Crystals that contain lithium: longitudinal speed of sound and linear thermal expansion coefficient at 300 K

Below are 8 crystals that contain lithium with their longitudinal speed of sound and linear thermal expansion coefficient at 300 K. I computed every value in Quantum ESPRESSO at the LDA level.

```
crystal        structure  longitudinal speed of sound (km/s)  linear thermal expansion at 300 K (×10⁻⁶/K)
Li2O        antifluorite                               9.582                                           17
LiBr           rock salt                               4.039                                           39
LiCl           rock salt                               5.816                                           36
Li2S        antifluorite                               7.317                                           20
LiAlGe      half-Heusler                               6.271                                           13
LiAlSi      half-Heusler                               8.323                                           11
LiI            rock salt                               3.276                                           42
Li2Al2SiGe         P-4m2                               7.097                                           12
```

On the whole, a higher longitudinal speed of sound goes with a smaller linear thermal expansion coefficient at 300 K in this table. Against this tendency, the linear thermal expansion coefficient at 300 K of Li2O (17 ×10⁻⁶/K) is larger than that of Li2Al2SiGe (12 ×10⁻⁶/K), although Li2O has a higher longitudinal speed of sound (9.582 km/s against 7.097 km/s). Of all the crystals here, Li2O has the highest longitudinal speed of sound (9.582 km/s) and LiI the lowest longitudinal speed of sound (3.276 km/s). The longitudinal speed of sound falls at each step along LiCl 5.816 km/s, LiBr 4.039 km/s, LiI 3.276 km/s, where one element moves down its group.